Gathered in the table are 10 point defects in crystals that contain zirconium, together with their change in volume per atom and distance to the site's neighbours as calculated with UPET using PET-OMat-S.

<table>
<tr><th>crystal</th><th>crystal structure</th><th>defect</th><th>change in volume (%)</th><th>mean distance to neighbours (Å)</th></tr>
<tr><td>ZrNbCN</td><td>P3m1</td><td>11.1% O</td><td>0.163</td><td>2.34</td></tr>
<tr><td>ZrC</td><td>rock salt</td><td>W-doped, cell of 32 atoms</td><td>-1.674</td><td>2.25</td></tr>
<tr><td>ZrSiC2</td><td>P3m1</td><td>N-doped, cell of 48 atoms</td><td>-0.411</td><td>2.02</td></tr>
<tr><td>ZrCo2Si2</td><td>I4/mmm</td><td>V-doped, cell of 25 atoms</td><td>-1.488</td><td>2.95</td></tr>
<tr><td>Zr3HfO8</td><td>Amm2</td><td>12.5% N</td><td>1.448</td><td>2.57</td></tr>
<tr><td>Zr4HfN5</td><td>I4/mmm</td><td>25% Ti</td><td>-3.475</td><td>2.24</td></tr>
<tr><td>Zr2Hf3N5</td><td>C2/m</td><td>20% O</td><td>0.410</td><td>2.35</td></tr>
<tr><td>Ba2ZrNbO6</td><td>Fm-3m</td><td>Sb-doped, cell of 40 atoms</td><td>2.461</td><td>2.21</td></tr>
<tr><td>ZrTi3Si4</td><td>Pm</td><td>16.7% V</td><td>-1.364</td><td>2.66</td></tr>
<tr><td>ZrHfSn</td><td>P-62m</td><td>Ti-doped, cell of 27 atoms</td><td>-0.787</td><td>2.78</td></tr>
</table>

At one end of the range of distances to the site's neighbours stands V-doped ZrCo2Si2 with 2.95 Å, at the other N-doped ZrSiC2 with 2.02 Å. No consistent connection between the change in volume per atom and the distance to the site's neighbours emerges from these data.